We tabulate the electron affinity, surface energy, minimum direct gap and ionisation energy for 13 films that contain sulfur. Every entry was calculated. The method is r2SCAN, and the program is VASP 6.6.1.

```
crystal,crystal structure,film,electron affinity (eV),surface energy (J/m²),minimum direct gap (eV),ionisation energy (eV)
NaLuS2(11-20),R-3m,5.8 Å,2.607,1.078,2.18,4.8
Pb3Se2S(010),Immm,9.1 Å,3.494,0.278,1.13,4.6
LaHS(100),P4/nmm,16.3 Å,3.000,1.034,0.87,3.9
La2SO2(10-11),P-3m1,6.2 Å,1.463,0.609,3.61,5.0
SnS2(001),Fd-3m,5.2 Å,4.537,0.377,1.70,6.2
CdHgSeS(11-20),P3m1,8.5 Å,4.488,0.244,1.54,6.0
Li3AlGa2Se3S3(010),Cm,5.5 Å,3.235,0.476,2.06,5.3
CsAg3S2(100),C2/m,7.3 Å,2.943,0.466,1.27,4.2
InAgS2(010),Pna2_1,12.3 Å,4.586,0.412,1.45,6.0
Cd3Se2S(100),Imm2,4.3 Å,3.712,0.330,2.35,6.1
Hg3TeS2(11-20),P3m1,8.8 Å,4.502,0.105,0.98,5.5
Cd3TeSeS(100),Imm2,8.7 Å,4.096,0.323,1.57,5.7
OsS2(001),Pa-3,5.6 Å,4.149,1.478,0.92,5.0
```

Crystals with a larger electron affinity mostly have a higher ionisation energy as well. This is a tendency, not a strict rule. Hg3TeS2(11-20) and Cd3Se2S(100) go against this tendency. Hg3TeS2(11-20) has the larger electron affinity, 4.502 eV against 3.712 eV. Yet its ionisation energy is lower, 5.5 eV against 6.1 eV. LaHS(100) and La2SO2(10-11) are also an exception. LaHS(100) has the larger electron affinity, with 3.000 eV against 1.463 eV. Yet its ionisation energy is lower, with 3.9 eV against 5.0 eV.